**Crystals of two elements compared by density of states at the Fermi level and Fermi velocity**

For 16 crystals of two elements, the density of states at the Fermi level and Fermi velocity were calculated with PBEsol using FLEUR, and the results are collected below. All calculations start from structures that had already been relaxed with PBE.

\begin{tabular}{lrrr}
\hline
crystal & structure & DOS at the Fermi level (states/eV per atom) & mean Fermi velocity (×10⁵ m/s) \\
\hline
TiMo & R-3m & 1.30 & 4.09 \\
TiSi2 & Immm & 0.47 & 6.08 \\
NiSi2 & I4/mmm & 0.57 & 6.31 \\
TlPb & R-3m & 0.48 & 10.92 \\
InPb & R-3m & 0.47 & 11.89 \\
Ag2O & CdI2 type & 0.68 & 3.60 \\
CoSi2 & I4/mmm & 0.30 & 6.72 \\
CoTe & NiAs type & 0.81 & 3.66 \\
VN & WC type & 0.14 & 2.44 \\
ZrNb2 & Fmmm & 1.59 & 4.00 \\
TiMo & CsCl type & 1.90 & 4.12 \\
ScZr3 & Cu3Au type & 1.62 & 3.23 \\
CoB & Cmcm & 0.35 & 3.20 \\
MnSe & NiAs type & 0.55 & 3.99 \\
TaW & Cmmm & 0.77 & 6.38 \\
CoSi2 & fluorite & 0.35 & 7.45 \\
\hline
\end{tabular}

TiMo (CsCl type) has the highest density of states at the Fermi level in the table, at 1.90 states/eV per atom, and VN the lowest, at 0.14 states/eV per atom. In this table, the Fermi velocity and the density of states at the Fermi level show no clear relation.